**Computed net spin moments per atom for crystals of three elements**

Using HISS in the unnamed plane-wave code, we calculated the net spin moments per atom of 16 crystals of three elements, and the results are listed below. Before these calculations, the crystal structures were relaxed with r2SCAN. Mean atomic mass needs no calculation of the crystal. It is fixed by the formula.

| crystal | net moment per atom (μB) | mean atomic mass (u) |
|---|---|---|
| InFe2Pb (Imm2) | 1.356 | 108.43 |
| LaMnO3 (R-3c) | 0.800 | 48.37 |
| Sr2FeO3 (Immm) | 0.667 | 46.51 |
| BaCoF6 (R-3m) | 0.625 | 38.78 |
| TiAlCu (Imma) | 0.514 | 46.13 |
| TaAlCo2 (Heusler) | 0.513 | 81.45 |
| Ga2Co3Sn2 (Immm) | 0.462 | 79.09 |
| MoBiF6 (R-3) | 0.375 | 52.36 |
| Al4FeOs (Pmc2_1) | 0.362 | 59.00 |
| VWO4 (Pmn2_1) | 0.357 | 49.80 |
| Sr3Ru2O7 (I4/mmm) | 0.333 | 48.08 |
| Ba3IrO6 (C2/m) | 0.300 | 70.02 |
| MgTiPt2 (P4/mmm) | 0.240 | 115.58 |
| VWO4 (P2_1/m) | 0.226 | 49.80 |
| Mg4NiO5 (C2/m) | 0.200 | 23.59 |
| InMoO4 (Cmmm) | 0.167 | 45.79 |

There is no obvious link between mean atomic mass and net spin moment per atom among these crystals. Of all entries, InFe2Pb has the largest net spin moment per atom at 1.356 μB, and InMoO4 has the smallest net spin moment per atom at 0.167 μB. The 3 crystals that contain iron have a mean net spin moment per atom of 0.795 μB. The rest average 0.393 μB. Despite nearly matching mean atomic mass (46.51 u for Sr2FeO3, 45.79 u for InMoO4), the two differ clearly in net spin moment per atom, with 0.667 μB and 0.167 μB.